# Crystals that contain cobalt: volume per atom and net spin moment per atom

This table covers 9 crystals that contain cobalt. It shows volume per atom and net spin moment per atom. Each value is a PBEsol result from VASP.

| crystal | structure | volume per atom (Å³) | net moment per atom (μB) |
|---|---|---|---|
| InCo2Ge | Heusler | 13.302 | 0.319 |
| Ti2CoW | P4/mmm | 14.116 | 0.000 |
| Co4RuMo3 | C2 | 12.515 | 0.108 |
| MnCoNi5Pd | Pmm2 | 11.177 | 1.000 |
| FeCo2Cu | P4/mmm | 10.816 | 1.455 |
| Ti2Ta2Co5Ni | P4mm | 12.665 | 0.323 |
| Co7Cu2Ag3 | P3m1 | 12.259 | 0.968 |
| Fe7Co | Im-3m | 10.929 | 2.229 |
| CoAu | P4/mmm | 13.823 | 0.855 |

Compare the two ends. Fe7Co shows the largest net spin moment per atom, 2.229 μB. Ti2CoW shows the smallest net spin moment per atom, 0.000 μB. There is a tendency here. Crystals with a larger net spin moment per atom mostly show a smaller volume per atom. Not every crystal fits. CoAu has a larger net spin moment per atom than Co4RuMo3 (0.855 μB against 0.108 μB), but a larger volume per atom (13.823 Å³ against 12.515 Å³).